The following values of the mean nearest-neighbour distance and density refer to 15 crystals of space group Pnma and were obtained from PBE calculations performed with the unnamed code. Unlike the other columns, the mean atomic mass is obtained from the formula alone and not from the calculations.

| crystal | mean atomic mass (u) | mean nearest-neighbour distance (Å) | density (g/cm³) |
|---|---|---|---|
| SnSO5 | 33 | 1.6034 | 3.51 |
| BaCl2 | 69 | 3.1356 | 3.79 |
| TiB | 29 | 2.0822 | 4.57 |
| BaBr2 | 99 | 3.2996 | 4.64 |
| BaI2 | 130 | 3.5431 | 4.92 |
| SrRuO3 | 47 | 2.1072 | 6.33 |
| Cr3C2 | 36 | 2.0095 | 6.83 |
| NbCrP | 59 | 2.4184 | 7.14 |
| MnCuAs | 64 | 2.4786 | 7.29 |
| PdSi | 67 | 2.4577 | 7.42 |
| LuCrO3 | 55 | 2.0365 | 8.40 |
| Ni3Sn2 | 83 | 2.5494 | 8.94 |
| GdLuO3 | 76 | 2.2223 | 8.98 |
| CoWP | 91 | 2.2503 | 12.41 |
| HfPtSi | 134 | 2.5720 | 13.66 |

- The largest mean nearest-neighbour distance in the table belongs to BaI2 (3.5431 Å), the smallest to SnSO5 (1.6034 Å).
- A tendency can be seen for the mean atomic mass to be higher in those crystals whose mean nearest-neighbour distance is larger.
- An exception is BaCl2 compared with CoWP: its mean nearest-neighbour distance is larger, 3.1356 Å against 2.2503 Å, yet its mean atomic mass, 69 u, is lower than the 91 u of CoWP.
- For Ni3Sn2 and HfPtSi the mean nearest-neighbour distance is nearly identical (2.5494 Å and 2.5720 Å), while the mean atomic mass differs noticeably (83 u and 134 u).
- The mean nearest-neighbour distance increases monotonically through the series BaCl2 3.1356 Å, BaBr2 3.2996 Å, BaI2 3.5431 Å, in which one element descends its group.